# Fermi velocity, lattice parameter a and density of crystals with the Heusler structure

For 12 crystals with the Heusler structure, the table gives the Fermi velocity, lattice parameter a and density. The calculations used r2SCAN as implemented in VASP 6.6.1.

| crystal | mean Fermi velocity (×10⁵ m/s) | a (Å) | density (g/cm³) |
|---|---|---|---|
| Eu2AlHg | 2.28 | 7.660 | 7.853 |
| Au2PdSn | 8.08 | 6.603 | 14.284 |
| Ni2AuSn | 7.11 | 6.135 | 12.458 |
| LiGa2Pt | 11.11 | 6.104 | 9.971 |
| InNi2Ge | 6.68 | 6.057 | 9.113 |
| MgAlRh2 | 8.83 | 6.041 | 7.747 |
| LiGa2Ru | 7.40 | 6.002 | 7.603 |
| MnAlRu2 | 3.44 | 5.952 | 8.950 |
| MgGaNi2 | 5.42 | 5.849 | 7.018 |
| LiCu2Ge | 11.08 | 5.831 | 6.924 |
| LiCu2Si | 11.01 | 5.703 | 5.807 |
| FeNi2Si | 4.67 | 5.610 | 7.573 |

The density ranges from 5.807 g/cm³ for LiCu2Si to 14.284 g/cm³ for Au2PdSn. The density and the lattice parameter a tend to rise together. Compare LiGa2Pt and Eu2AlHg. The density is 9.971 g/cm³ for LiGa2Pt and 7.853 g/cm³ for Eu2AlHg. The lattice parameter a of LiGa2Pt, 6.104 Å, is nevertheless smaller than that of Eu2AlHg, 7.660 Å. The density of Eu2AlHg (7.853 g/cm³) is close to that of MgAlRh2 (7.747 g/cm³). The lattice parameter a, however, is 7.660 Å for Eu2AlHg and 6.041 Å for MgAlRh2.